**Worked example with crystals that contain lithium: Debye temperature, Poisson's ratio and minimum optical phonon frequency**

In this example, VASP and PBE were used to calculate the Debye temperature, Poisson's ratio and minimum optical phonon frequency for 10 crystals that contain lithium, and the results are collected in the table below.

```
crystal      structure  elastic Debye temperature (K)  Poisson's ratio  min. optical phonon at Γ (cm⁻¹)
LiSbF4            R-3m                         258.78            0.372                           -196.3
LiTlF4            R-3m                         230.07            0.374                           -141.7
Li3Bi         P6_3/mmc                         255.35            0.178                             38.9
LiPt2      cubic Laves                         302.29            0.280                             40.7
Li3PSe4          I-42m                         206.75            0.330                             51.9
RbLiSO4           P6_3                         335.34            0.272                             61.9
Li6CdCl8         Fm-3m                         306.42            0.258                             76.0
NaLiS         P6_3/mmc                         425.96            0.224                            100.8
Li2PbTeO6           R3                         461.23            0.238                            137.1
LiPbBO4            I-4                         355.39            0.295                            160.4
```

One trend stands out: when the minimum optical phonon frequency is higher, the Debye temperature is in most cases higher too. Not every pair follows it. Compare Li3PSe4 and LiSbF4: the minimum optical phonon frequency of Li3PSe4 is 51.9 cm⁻¹, that of LiSbF4 is -196.3 cm⁻¹, but for the Debye temperature we find 206.75 K for Li3PSe4 and 258.78 K for LiSbF4, so the Debye temperature of Li3PSe4 is lower. If we average separately, the 3 crystals that contain oxygen reach a mean minimum optical phonon frequency of 119.8 cm⁻¹, and the rest reach -4.2 cm⁻¹. Looking down the column, LiPbBO4 has the highest minimum optical phonon frequency in the table (160.4 cm⁻¹), while LiSbF4 has the lowest (-196.3 cm⁻¹). Some phonon frequencies in a table like this one can be negative. By convention these stand for imaginary frequencies, which show that the structure is not stable in this form.